### Maximum atomic spin moment and maximum gap near the Fermi level of point defects in crystals that contain aluminium

Maximum atomic spin moment and maximum gap near the Fermi level, calculated with r2SCAN+rVV10 in VASP, for 13 point defects in crystals that contain aluminium. Values are below. Note on geometry. Relaxed earlier with PBEsol, a different method.

| crystal | crystal structure | defect | max. spin moment of an atom (μB) | max. gap near the Fermi level (eV) |
|---|---|---|---|---|
| Zn2Al3GaO8 | R-3m | Zn vacancy, cell of 27 atoms | 0.426 | 3.85 |
| Al3GaO6 | R3 | Ga vacancy, cell of 39 atoms | 0.478 | 5.05 |
| AlGaO3 | P2_1 | 16.7% N | 0.597 | 2.16 |
| AlGa2InO6 | R3 | In vacancy, cell of 39 atoms | 0.504 | 2.82 |
| Zn3Al2S6 | R3 | In-doped, cell of 33 atoms | 0.270 | 2.09 |
| LiAlO2 | P4_12_12 | Al vacancy, cell of 31 atoms | 0.572 | 4.15 |
| Al2B3N5 | Cm | N vacancy (site 5 of 5), cell of 29 atoms | 0.141 | 1.27 |
| Al5GaN6 | P31m | 6.67% Cd | 0.162 | 3.40 |
| Al2O3 | R-3c | As-doped, cell of 40 atoms | 0.378 | 2.62 |
| AlN | wurtzite | Ge-doped, −0.5% biaxial strain in the (0001) plane, cell of 36 atoms | 0.194 | 3.83 |
| AlBiO3 | R3c | Hg-doped, cell of 40 atoms | 0.187 | 2.35 |
| AlF3 | R-3c | Al interstitial, cell of 33 atoms | 0.116 | 4.32 |
| Al4Bi2O9 | Pbam | Bi vacancy, cell of 29 atoms | 0.483 | 3.41 |

- The maximum atomic spin moment of AlGaO3 with 16.7% N is the largest here, 0.597 μB. That of the Al interstitial in AlF3 is the smallest, 0.116 μB.
- Maximum atomic spin moment shows no clear dependence on maximum gap near the Fermi level in these rows.
- Close in maximum gap near the Fermi level, not in maximum atomic spin moment. Al5GaN6 with 6.67% Cd: 3.40 eV and 0.162 μB. The Bi vacancy in Al4Bi2O9: 3.41 eV and 0.483 μB.
- Of these crystals, 8 contain oxygen. Their maximum atomic spin moments average 0.453 μB, against 0.177 μB for the others.